**Band gap and Young's modulus: results for crystals with the half-Heusler structure**

We ran PBEsol calculations in GPAW 26.7.0 for 8 crystals with the half-Heusler structure. The table shows the resulting band gap and Young's modulus.

| crystal | band gap (eV) | Young's modulus (GPa) |
|---|---|---|
| NbCoSi | 0.856 | 292 |
| ScPdSb | 0.291 | 133 |
| LiInSn | 0.000 | 61 |
| TiOsTe | 0.632 | 175 |
| HfNiSn | 0.399 | 212 |
| HfPtGe | 1.138 | 174 |
| VWSi | 0.000 | 24 |
| ScCuSn | 0.000 | 146 |

Where the band gap is larger, the Young's modulus is usually higher too. HfPtGe and HfNiSn break the trend. With 1.138 eV, the band gap of HfPtGe is larger than the 0.399 eV of HfNiSn. The Young's modulus of HfPtGe is lower, though: 174 GPa against 212 GPa. The 3 crystals that contain tin have a mean band gap of 0.133 eV. For the others, the mean is 0.583 eV.

With PBEsol, band gaps usually come out smaller than measured.